I used FLEUR with WC to calculate the densities of states near the Fermi level of the 16 crystals of space group I4/mmm in this table. Structure relaxation was done earlier, with PBE. Mean atomic mass is taken from the formula and is not an output of the runs.

| crystal | DOS within 0.2 eV of the Fermi level (states/eV per atom) | mean atomic mass (u) |
|---|---|---|
| Hf2Cu | 0.513 | 140.18 |
| Ba2Sb | 0.614 | 132.14 |
| Zr2Au | 0.527 | 126.47 |
| AlCu2Pt2 | 0.219 | 108.85 |
| LaPd2Ge2 | 0.576 | 99.40 |
| Fe2Ni3Pt2 | 1.270 | 96.85 |
| Zr2Ag | 0.625 | 96.77 |
| Zr2Cu | 0.603 | 82.00 |
| CrMo2 | 0.718 | 81.30 |
| TaNb2C3 | 0.306 | 67.13 |
| LaFe2Si2 | 0.681 | 61.35 |
| FeNi3 | 1.020 | 57.98 |
| NbAl3 | 0.137 | 43.46 |
| TiAl2Co | 0.803 | 40.19 |
| YNi2B2C | 0.498 | 39.99 |
| Li4AsI | 0.105 | 38.26 |

Fe2Ni3Pt2 has the highest density of states near the Fermi level in the table, 1.270 states/eV per atom, and Li4AsI has the lowest density of states near the Fermi level, 0.105 states/eV per atom. There is no clear tendency linking density of states near the Fermi level and mean atomic mass among these entries. Ba2Sb and Zr2Cu have nearly the same density of states near the Fermi level (0.614 states/eV per atom and 0.603 states/eV per atom) but clearly different mean atomic masses: 132.14 u and 82.00 u. Down one group, with everything else fixed, the density of states near the Fermi level goes up at some steps and down at others: Zr2Cu 0.603 states/eV per atom, Zr2Ag 0.625 states/eV per atom, Zr2Au 0.527 states/eV per atom. Taking only the 3 crystals that contain iron, I get a mean density of states near the Fermi level of 0.990 states/eV per atom, against 0.480 states/eV per atom for all other entries.